Calculated maximum zone-centre phonon frequency without LO shift and elastic constant C33 of crystals of three elements

Calculations with r2SCAN in VASP gave the maximum zone-centre phonon frequency without LO shift and elastic constant C33 shown here. The table contains 10 crystals of three elements.

```
crystal          max. phonon at Γ, no LO shift (cm⁻¹)  C33 (GPa)
GaAlN2 (P3m1)                                  722.74        398
GaInN2 (P3m1)                                  660.89        321
KNbO3 (R3m)                                    591.51        234
InBAs2 (P-4m2)                                 581.75        166
BeSnAs2 (I-42d)                                517.01        113
Si2GeSn (P-4m2)                                381.85        126
SiGe2Pb (P-4m2)                                358.85         94
HfSiGe2 (P-4m2)                                334.08        132
BaPbO2 (P4/mmm)                                299.18        170
AlInBi2 (P-4m2)                                272.72         58
```

The elastic constant C33 and the maximum zone-centre phonon frequency without LO shift tend to rise together. Where the elastic constant C33 is higher, the maximum zone-centre phonon frequency without LO shift is mostly higher too. BaPbO2 and BeSnAs2 form an exception. The elastic constant C33 of BaPbO2 is 170 GPa, against 113 GPa for BeSnAs2. The maximum zone-centre phonon frequency without LO shift of BaPbO2 is 299.18 cm⁻¹, which is lower than the 517.01 cm⁻¹ of BeSnAs2. Among these crystals, the maximum zone-centre phonon frequency without LO shift is highest for GaAlN2 (722.74 cm⁻¹). It is lowest for AlInBi2 (272.72 cm⁻¹).